The table below lists maximum atomic spin moment, distance to the site's neighbours and change in volume per atom for 7 point defects in crystals that contain copper, all calculated at the r2SCAN+D4 level with the unnamed code.

```
crystal      crystal structure                      defect  max. spin moment of an atom (μB)  mean distance to neighbours (Å)  change in volume (%)
BaCu3O4                   Cmmm                    16.7% Li                              0.58                           1.9791                -0.982
LaCuO2                    R-3m                      25% Cd                              0.14                           2.0994                 3.392
CuBC4N4                  P-43m  Ga-doped, cell of 40 atoms                              0.09                           1.8630                -0.620
BaCu2O2               I4_1/amd  Cd-doped, cell of 30 atoms                              0.12                           2.2592                 2.044
CuPN2                    I-42d  Ga-doped, cell of 32 atoms                              0.20                           1.8849                 2.383
CdCuAgSiTe4                I-4  Bi-doped, cell of 40 atoms                              0.09                           2.9452                 2.470
Ga2CuAsSe2               I-4m2  Bi-doped, cell of 30 atoms                              0.18                           2.6446                 2.196
```

No clear connection between maximum atomic spin moment and change in volume per atom appears in these results.